Listed below are the density and transverse speed of sound of 13 crystals of space group Cm that contain carbon. All values were calculated with PET-OMAD-S in UPET 0.3.1.

\begin{tabular}{lrr}
\hline
crystal & density (g/cm³) & transverse speed of sound (km/s) \\
\hline
Si2C & 2.8 & 5.530 \\
Si5Ge5PbC & 4.9 & 2.970 \\
Si3GeSnC3 & 4.7 & 4.402 \\
Si4GeSnC4 & 4.5 & 4.870 \\
Si8Sn3C & 3.9 & 3.296 \\
Si9C & 2.5 & 4.885 \\
Ge7Pb3C2 & 7.1 & 1.150 \\
Si7GeC2 & 3.1 & 4.694 \\
Si8SnC3 & 3.4 & 4.781 \\
Ge11C3 & 5.7 & 3.179 \\
WSiC2 & 8.5 & 3.175 \\
VGaC2 & 5.1 & 3.390 \\
Ta3W3C5 & 15.6 & 3.334 \\
\hline
\end{tabular}

The density is highest for Ta3W3C5 (15.6 g/cm³) and lowest for Si9C (2.5 g/cm³). A higher transverse speed of sound mostly goes with a lower density.

One exception is Ta3W3C5, whose transverse speed of sound (3.334 km/s) is higher than that of Si5Ge5PbC (2.970 km/s) while its density (15.6 g/cm³) is higher than that of Si5Ge5PbC (4.9 g/cm³). Si3GeSnC3 and Si8Sn3C also run counter to the trend, with transverse speed of sound values of 4.402 km/s and 3.296 km/s but density values of 4.7 g/cm³ and 3.9 g/cm³, respectively, i.e., a higher transverse speed of sound but a higher density for Si3GeSnC3. Crystals that contain silicon (9 in the table) average 4.3 g/cm³ in density, the others 8.4 g/cm³.